The following 7 crystals of space group Pnma that contain iodine are listed with their lattice parameter a and lattice parameter b, as calculated with r2SCAN+D3(BJ) in the program VASP 6.6.1.

| crystal | a (Å) | b (Å) |
|---|---|---|
| SbSI | 8.64 | 4.0806 |
| BaI2 | 8.91 | 5.2930 |
| BiSI | 8.60 | 4.1727 |
| BiIO | 7.59 | 4.0313 |
| AsSI | 8.51 | 3.8588 |
| BiSeI | 8.80 | 4.2299 |
| SbSeI | 8.84 | 4.1394 |

Of the crystals in the table, BaI2 has the largest lattice parameter a at 8.91 Å, and BiIO has the smallest, at 7.59 Å. There is a tendency for a larger lattice parameter b to go with a larger lattice parameter a. The trend does not hold everywhere. Compared with SbSI, BiSI has a larger lattice parameter b (4.1727 Å against 4.0806 Å), but its lattice parameter a is smaller (8.60 Å against 8.64 Å).